# Volume per atom and formation energy in a set of crystals of space group P2_1/m that contain cobalt

The table gives calculated volume per atom and formation energy for 10 crystals of space group P2_1/m that contain cobalt. The calculations were done in UPET 0.3.1 at the PET-OMat-S level. Unlike the other columns, the mean atomic mass is taken from the formula and not from the calculations.

| crystal | mean atomic mass (u) | volume per atom (Å³) | formation energy (eV/atom) |
|---|---|---|---|
| MnCoB2 | 34 | 8.037 | −0.4028 |
| CoNiB2 | 35 | 7.910 | −0.3026 |
| Al3CoNi2 | 43 | 11.908 | −0.6253 |
| Co2SiGe | 55 | 12.514 | −0.3500 |
| FeCo | 57 | 11.392 | −0.0147 |
| CoNi2IrSi4 | 60 | 12.771 | −0.5429 |
| CoNi2PtSi4 | 60 | 12.891 | −0.5361 |
| Co2NiPd | 71 | 12.062 | 0.0337 |
| CoPtSiGe | 89 | 14.304 | −0.4940 |
| CoNiPd2Pt2 | 120 | 14.040 | −0.0642 |

The largest volume per atom we found belongs to CoPtSiGe, at 14.304 Å³. The smallest belongs to CoNiB2, at 7.910 Å³. Crystals with a higher mean atomic mass mostly also have a larger volume per atom. One case that goes against this is Co2NiPd compared with CoNi2IrSi4. With a mean atomic mass of 71 u against 60 u, Co2NiPd has the higher mean atomic mass, but its volume per atom of 12.062 Å³ is smaller than the 12.771 Å³ of CoNi2IrSi4. On average, the volume per atom is 13.745 Å³ for the 3 crystals that contain platinum and 10.942 Å³ for the rest.